### Bulk modulus, Debye temperature, formation energy and maximum zone-centre phonon frequency without LO shift for a set of crystals of space group Pm that contain silicon

The table lists the bulk modulus, Debye temperature, formation energy and maximum zone-centre phonon frequency without LO shift of 12 crystals of space group Pm that contain silicon. All values were calculated with MACE-MPA-0 in MACE 0.3.16.

```
crystal      bulk modulus (GPa)  elastic Debye temperature (K)  formation energy (eV/atom)  max. phonon at Γ, no LO shift (cm⁻¹)
HfSiGe2O8                   217                            676                       -2.44                                   831
Si2SnPbO8                   191                            582                       -1.92                                   812
ZrTi2NbSi4                  156                            556                       -0.75                                   392
ZrNbSi2                     170                            522                       -0.75                                   385
CoNi6IrSi8                  172                            475                       -0.54                                   398
CoRu3Si2Ge2                 182                            469                       -0.40                                   339
Ti3IrSi4                    142                            422                       -0.63                                   372
Co2Ni2SiGe3                 149                            419                       -0.33                                   333
Nb7NiSi8                    176                            412                       -0.51                                   406
PtIr2RuSi4                  197                            381                       -0.69                                   410
Nb3Pt4WSi4                  268                            350                       -0.68                                   380
NiAu2PtSi4                   94                            215                       -0.23                                   350
```

The maximum zone-centre phonon frequency without LO shift and the formation energy tend to move in opposite directions. A higher maximum zone-centre phonon frequency without LO shift mostly goes with a lower formation energy. The tendency does not hold for Nb7NiSi8 and ZrNbSi2. The maximum zone-centre phonon frequency without LO shift of Nb7NiSi8 is higher (406 cm⁻¹, against 385 cm⁻¹ for ZrNbSi2). Its formation energy is higher (-0.51 eV/atom, against -0.75 eV/atom). Compare also CoNi6IrSi8 with Nb3Pt4WSi4. CoNi6IrSi8 has the higher maximum zone-centre phonon frequency without LO shift of the two (398 cm⁻¹ and 380 cm⁻¹). Even so, the formation energy of CoNi6IrSi8 is higher: -0.54 eV/atom, against -0.68 eV/atom for Nb3Pt4WSi4. The maximum zone-centre phonon frequency without LO shift ranges from 333 cm⁻¹ for Co2Ni2SiGe3 to 831 cm⁻¹ for HfSiGe2O8.